# Computed density, volume per atom and density of states near the Fermi level across crystals of space group P3m1

Table of density, volume per atom and density of states near the Fermi level, calculated with PBEsol in Quantum ESPRESSO 7.5, covering 6 crystals of space group P3m1.

| crystal | density (g/cm³) | volume per atom (Å³) | DOS within 0.2 eV of the Fermi level (states/eV per atom) |
|---|---|---|---|
| AlCuIr | 11.7 | 13.392 | 0.44 |
| CoCuRu | 10.4 | 11.916 | 1.23 |
| Zr2HfC2N | 9.0 | 12.298 | 0.17 |
| Ti3Al2WC2 | 6.3 | 13.357 | 0.36 |
| InB2As3 | 5.6 | 17.699 | 0.31 |
| Si3Sn2C | 4.5 | 20.657 | 0.15 |

CoCuRu has the highest density of states near the Fermi level, at 1.23 states/eV per atom. Si3Sn2C has the lowest, at 0.15 states/eV per atom. On the whole, crystals with a higher density also have a higher density of states near the Fermi level, though not without exception. Compare AlCuIr with CoCuRu: AlCuIr has the higher density (11.7 g/cm³ against 10.4 g/cm³) but the lower density of states near the Fermi level (0.44 states/eV per atom against 1.23 states/eV per atom). For the 3 entries that contain carbon, the mean density of states near the Fermi level comes to 0.23 states/eV per atom, against 0.66 states/eV per atom for the others.